## Computed minimum direct gaps for a set of crystals that contain aluminium

Listed below are 7 crystals that contain aluminium with their minimum direct gaps, as obtained from LDA calculations in GPAW 26.7.0. Relaxed structures from r2SCAN served as input for the calculations reported here. No calculation is required for the mean atomic mass, which is fixed by the formula.

```
crystal           mean atomic mass (u)  minimum direct gap (eV)
Al2BP3 (I-4m2)                    26.3                    0.962
Sc3Al2BN6 (Amm2)                  23.6                    1.325
AlP (P4_2/mnm)                    29.0                    1.708
ScAlIn2N4 (Cm)                    44.7                    1.871
MgAl2Se4 (I-42m)                  56.3                    1.970
Hf2Al2O7 (C2/m)                   47.5                    3.562
YAlO3 (P6_3/mmc)                  32.8                    3.919
```

Among the listed crystals, the minimum direct gap of YAlO3 is largest and that of Al2BP3 is smallest, with 3.919 eV and 0.962 eV respectively. Crystals with a higher mean atomic mass tend to have a larger minimum direct gap as well. An exception to this tendency is MgAl2Se4: its mean atomic mass is higher than that of YAlO3 (56.3 u against 32.8 u), yet its minimum direct gap is smaller (1.970 eV against 3.919 eV).